For 8 crystals of space group Pmc2_1 that contain oxygen, the density, volume per atom and lattice parameter c given below were calculated at the PET-OMAD-S level using UPET.

```
crystal	density (g/cm³)	volume per atom (Å³)	c (Å)
MoSnO5	4.4	15.94	5.49
HfWO5	6.2	16.87	6.03
Zn2AgBiO4	7.9	13.44	6.18
NbWO5	5.1	16.48	5.48
WSnO5	5.7	15.82	5.48
ZnCdO2	6.3	13.82	5.49
ZrTiO4	3.0	18.43	6.13
HfTiO4	4.4	18.27	6.13
```

Of all entries, the volume per atom is largest for ZrTiO4, at 18.43 Å³, and smallest for Zn2AgBiO4, at 13.44 Å³. The table shows density and volume per atom moving in opposite directions: where the density is higher, the volume per atom is mostly smaller. The tendency does not hold for HfWO5 compared with MoSnO5. Although the density of HfWO5 is higher, 6.2 g/cm³ as opposed to 4.4 g/cm³, its volume per atom of 16.87 Å³ is larger than the 15.94 Å³ of MoSnO5. In comparison with MoSnO5, the crystal HfWO5 has more volume per atom yet a higher density. The reason is the mean atomic mass: 63.2 u for HfWO5 and 42.1 u for MoSnO5.